Computed net spin moment per atom, density and volume per atom for a set of crystals of three elements

The following table reports calculated net spin moment per atom, density and volume per atom for 9 crystals of three elements, obtained with SCAN in VASP. The mean atomic mass listed in the table is not a calculated quantity but follows directly from the chemical formula.

```
crystal	structure	net moment per atom (μB)	density (g/cm³)	volume per atom (Å³)	mean atomic mass (u)
MgCr2O4	spinel	0.86	4.4	10.38	27.5
KFe2As2	I4/mmm	0.62	5.2	19.25	60.1
PrMg2Cd	Heusler	0.65	5.3	23.87	75.5
Li2GdIn	Heusler	1.79	5.9	20.04	71.5
Pr2V2O7	Fd-3m	0.55	6.2	12.04	45.1
BaCrO3	cubic perovskite	0.40	6.5	12.14	47.5
LaFeO3	cubic perovskite	0.85	6.9	11.72	48.6
EuSnN2	P3m1	1.66	7.0	17.81	74.7
Mn2Ni9Pt	P4/mmm	1.16	10.3	11.22	69.4
```

The largest volume per atom in the table belongs to PrMg2Cd (23.87 Å³) and the smallest volume per atom to MgCr2O4 (10.38 Å³). The mean atomic mass and the volume per atom are positively correlated: where the mean atomic mass is higher, the volume per atom is usually larger too. This trend is not without exceptions. Mn2Ni9Pt has a higher mean atomic mass than BaCrO3 (69.4 u against 47.5 u), yet its volume per atom is smaller (11.22 Å³ against 12.14 Å³). A mean volume per atom of 11.57 Å³ is found for the 4 crystals that contain oxygen, and one of 18.44 Å³ for all others. A comparison of PrMg2Cd and EuSnN2 reveals a clear difference in volume per atom (23.87 Å³ and 17.81 Å³) despite nearly equal values of the mean atomic mass (75.5 u and 74.7 u).